The table below lists the net spin moment per atom and density of states near the Fermi level of 7 crystals that contain palladium, all calculated with vdW-DF-C09 in SIESTA 5.4.2. Keep in mind that the geometries were taken from a PBEsol relaxation done beforehand.

```
crystal,net moment per atom (μB),DOS within 0.2 eV of the Fermi level (states/eV per atom)
Fe2NiPd (P4/mmm),1.62,0.607
MnCoNiPd (P4mm),1.61,1.026
Mn2NiPd (P4/mmm),2.16,0.608
VPd4Ge (P-6m2),0.30,0.956
FePd (R-3m),1.57,0.829
CoNi6Pd (R-3m),0.69,1.626
Co2Pd (I4/mcm),1.33,1.231
```

- On the whole, the density of states near the Fermi level goes down as the net spin moment per atom goes up. Expect some exceptions.
- An exception to watch for is Co2Pd. Its net spin moment per atom of 1.33 μB is above the 0.30 μB of VPd4Ge, and still its density of states near the Fermi level (1.231 states/eV per atom) is higher than that of VPd4Ge (0.956 states/eV per atom).
- No crystal in the table has a net spin moment per atom above that of Mn2NiPd (2.16 μB) or below that of VPd4Ge (0.30 μB).
- Although Fe2NiPd and MnCoNiPd are close in net spin moment per atom (1.62 μB and 1.61 μB), they are well apart in density of states near the Fermi level (0.607 states/eV per atom and 1.026 states/eV per atom).